**Formation energy, maximum atomic spin moment and volume per atom for crystals of four elements**

We calculated the formation energy, maximum atomic spin moment and volume per atom of 9 crystals of four elements with PBE+U, using VASP. The values are collected below. Unlike the other columns, the mean atomic mass needs no calculation and follows from the formula.

```
crystal      structure  formation energy (eV/atom)  mean atomic mass (u)  max. spin moment of an atom (μB)  volume per atom (Å³)
Na3Li3MnO4      P6_3mc                       -1.70                 18.97                              4.47                 11.66
ScMn4B3O10          Cm                       -2.66                 25.40                              4.64                 10.85
RbFeSe2O8         P321                       -1.43                 35.60                              4.34                 17.52
TiFeAgO4          Imma                       -2.08                 39.37                              4.25                 12.25
Cs2V3CuF12        C2/m                       -3.02                 39.45                              2.04                 17.03
Rb2HfMn3F12       R-3m                       -3.33                 41.23                              4.67                 18.90
Ta2Co2O6F        Fd-3m                       -2.43                 54.07                              2.74                 11.68
V3MnAu4O12          Cm                       -1.38                 59.38                              4.25                 13.96
GdWBrO4            P-1                       -2.65                 69.28                              6.84                 19.31
```

- Of all entries, V3MnAu4O12 reaches the highest formation energy with -1.38 eV/atom, while Rb2HfMn3F12 stays at -3.33 eV/atom, the lowest value listed.
- The formation energy varies without a clear pattern when the crystals are ordered by maximum atomic spin moment.
- Among the 3 crystals that contain fluorine, the formation energy averages -2.93 eV/atom. The other crystals average -1.98 eV/atom.